Listed in the table are the net spin moment per atom and degree of spin polarisation near the Fermi level of 17 crystals of four elements, computed with PBEsol using the GPAW code.

| crystal | net moment per atom (μB) | degree of spin polarisation (%) |
|---|---|---|
| CeIn3Ag2Rh (P-4m2) | 0.1 | 48 |
| PtRuSiGe (P4mm) | 0.1 | 16 |
| CdCuSn2O6 (R3) | 0.1 | 100 |
| Cs2NaNiF6 (Fm-3m) | 0.1 | 100 |
| CoRuSiGe (Pmn2_1) | 0.1 | 13 |
| V2CoNiSi2 (R3m) | 0.1 | 56 |
| ZnCr4SnC2 (P-6m2) | 0.2 | 4 |
| CoCu5AgPt (Pmm2) | 0.2 | 59 |
| Sr2CoTeO6 (I4/m) | 0.3 | 100 |
| TaNbCrN3 (P3m1) | 0.3 | 17 |
| CrNiBi2O6 (R3) | 0.4 | 100 |
| MnCoCu2O4 (I-4m2) | 0.6 | 36 |
| Sr2CrFeSe6 (Fm-3m) | 0.6 | 17 |
| CaHfMn4Si4 (C2/m) | 0.7 | 16 |
| FeNi2Pd2Pt (C2) | 0.9 | 60 |
| MnFe2NiGe2 (P3m1) | 0.9 | 26 |
| CrInFeCu (P4mm) | 1.3 | 28 |

There is no obvious tendency connecting net spin moment per atom and degree of spin polarisation near the Fermi level in this table, so one cannot be used to guess the other. Averaged over the 4 crystals that contain oxygen, the degree of spin polarisation near the Fermi level is 84 %. For the remaining crystals the average is 35 %.